For 13 films that contain arsenic, the electron affinity, ionisation energy and minimum direct gap were calculated with RPBE using SIESTA, and the results are given below. All structures used here had first been relaxed with PBE.

```
crystal,crystal structure,film,electron affinity (eV),ionisation energy (eV),minimum direct gap (eV)
Al4GaAs5(100),Imm2,4.1 Å,3.359,5.4,2.0
Ga2AsP(11-20),R3m,8.0 Å,3.683,5.0,1.8
AlAs(11-20),wurtzite,12.1 Å,3.560,5.2,1.8
Ga2In3As2P3(100),Imm2,4.1 Å,3.610,5.0,1.4
Ga2InAs3(100),I-4m2,4.2 Å,3.529,4.9,1.4
Al5As4P(100),Imm2,8.0 Å,3.916,5.2,1.3
AlIn4As5(11-20),R3m,8.6 Å,3.680,4.8,1.2
GaAs(10-10),wurtzite,10.6 Å,3.659,4.7,1.1
KMgAs(100),P4/nmm,11.4 Å,2.270,3.2,1.0
In2SbAs(11-20),R3m,9.1 Å,3.739,4.6,0.8
In5As2P2N(11-20),R3m,6.2 Å,4.034,4.7,0.7
Ba3Cd2As4(010),C2/m,4.7 Å,1.650,2.3,0.7
Ga3As2N(100),I-4m2,3.8 Å,4.138,4.5,0.3
```

The minimum direct gap of Al4GaAs5(100), 2.0 eV, is the largest value in the table, and that of Ga3As2N(100), 0.3 eV, is the smallest. Crystals with a higher ionisation energy mostly have a larger minimum direct gap as well. The tendency does not hold for In5As2P2N(11-20) and KMgAs(100). Although the ionisation energy of In5As2P2N(11-20) is higher (4.7 eV against 3.2 eV), its minimum direct gap is smaller (0.7 eV against 1.0 eV). On average, the minimum direct gap is 1.6 eV for the 4 crystals that contain aluminium and 1.0 eV for the rest.